Calculated change in volume per atom and distance to the site's neighbours: point defects in crystals that contain titanium

The table lists change in volume per atom and distance to the site's neighbours for 14 point defects in crystals that contain titanium, calculated with SevenNet-0 in SevenNet.

```
crystal     crystal structure                      defect  change in volume (%)  mean distance to neighbours (Å)
Ti2AlGa                  Pmmm  Si-doped, cell of 32 atoms                -0.805                           2.7788
BaSrTi2O6                I4mm   F-doped, cell of 30 atoms                -0.775                           2.2303
TiTa2MoC2                P3m1   W-doped, cell of 24 atoms                -0.577                           2.1327
TiNb2CN2                P-3m1  Mn-doped, cell of 24 atoms                -0.453                           2.1889
HfTiC2                 P4/mmm   O-doped, cell of 32 atoms                -0.449                           2.3228
Ti3CN2                  P-3m1   O-doped, cell of 24 atoms                -0.157                           2.1449
ZrTi2N3                I4/mmm  Mo-doped, cell of 30 atoms                 0.147                           2.2432
ZrTi2PdSi4                 Pm                    6.25% Ge                 0.536                           2.6639
Ti2NbSi2               P4/mbm  Sc-doped, cell of 30 atoms                 1.170                           2.6990
TiAlO3                    R-3  Zr-doped, cell of 40 atoms                 1.745                           2.1296
TiTa2Co9                 P3m1                    11.1% Ru                 2.188                           2.4019
Ti6C5N                   C2/m  As-doped, cell of 36 atoms                 3.140                           2.3871
TiTa3C4                  C2/m                     12.5% S                 5.067                           2.4381
TiO2                     Pnma                      25% Sb                 5.503                           2.0339
```

For these crystals, change in volume per atom and distance to the site's neighbours are not related in any evident way. The distance to the site's neighbours of Si-doped Ti2AlGa, 2.7788 Å, is the largest in the table. That of TiO2 with 25% Sb, 2.0339 Å, is the smallest. The 3 crystals that contain oxygen have a mean distance to the site's neighbours of 2.1313 Å, the others one of 2.4001 Å.